Results for crystals of three elements: elastic constant C12 and density

The following 8 crystals of three elements were calculated with PBEsol in VASP 6.6.1, and the table gives their elastic constant C12 and density.

```
crystal,structure,C12 (GPa),density (g/cm³)
KHF2,I4/mcm,25.15,2.434
InB3P4,P-4m2,66.93,3.939
Cs2TeBr6,Fm-3m,8.31,4.516
LiCu3O2,R-3m,97.70,5.109
InCuO,P4_322,53.11,6.053
Li2InPb,Heusler,31.19,6.931
AlIn3N4,Pm-3m,136.39,7.587
NiPt2Re,P4/mmm,277.45,19.150
```

In this table the density is highest for NiPt2Re and lowest for KHF2, with values of 19.150 g/cm³ and 2.434 g/cm³. A higher density mostly goes with a higher elastic constant C12 in this set. Li2InPb and InB3P4 do not follow this tendency. Li2InPb has the higher density (6.931 g/cm³ against 3.939 g/cm³), but its elastic constant C12 (31.19 GPa) is lower than that of InB3P4 (66.93 GPa).